Computed minimum direct gaps for crystals that contain chlorine

This report covers 18 crystals that contain chlorine. Their minimum direct gaps were obtained from TPSS calculations carried out in Quantum ESPRESSO 7.5 and are given in the following table. All calculations start from structures that had previously been relaxed with PBEsol. Unlike the other columns, the mean atomic mass was not calculated but derived from the formula.

| crystal | minimum direct gap (eV) | mean atomic mass (u) |
|---|---|---|
| Cs3BrCl2 (P-3m1) | 5.2 | 91.59 |
| Cs6BrCl5 (Cmmm) | 5.2 | 87.88 |
| CsCl (rock salt) | 5.6 | 84.18 |
| Ag6HS2Cl (C2) | 1.5 | 74.78 |
| Cs2TiBr3Cl3 (R3m) | 1.9 | 73.31 |
| RbBr2Cl (P4/mmm) | 1.9 | 70.18 |
| Rb5Br2Cl3 (Immm) | 5.0 | 69.35 |
| Rb4PCl (P-6m2) | 0.6 | 68.05 |
| BaPCl (I4mm) | 0.6 | 67.92 |
| Rb3BrCl2 (P-3m1) | 5.1 | 67.87 |
| KYHg2Cl8 (Cm) | 2.4 | 67.73 |
| KYCd2Cl8 (Cm) | 3.5 | 53.04 |
| ZrPCl (P-4m2) | 0.8 | 52.55 |
| LiAgCl2 (P4/mmm) | 3.9 | 46.43 |
| Na3BrCl2 (P-3m1) | 4.6 | 36.63 |
| CaPCl (I4mm) | 0.3 | 35.50 |
| LiCl (rock salt) | 6.8 | 21.20 |
| Li6HS2Cl (C2) | 4.1 | 14.22 |

The values of minimum direct gap are bounded by those of LiCl and CaPCl, at 6.8 eV and 0.3 eV respectively. The data do not show any evident connection between the mean atomic mass and the minimum direct gap. An almost identical mean atomic mass, 70.18 u for RbBr2Cl and 69.35 u for Rb5Br2Cl3, does not lead to a similar minimum direct gap. The values are 1.9 eV and 5.0 eV. The 4 crystals that contain phosphorus have a mean minimum direct gap of 0.6 eV, compared with 4.0 eV for the others.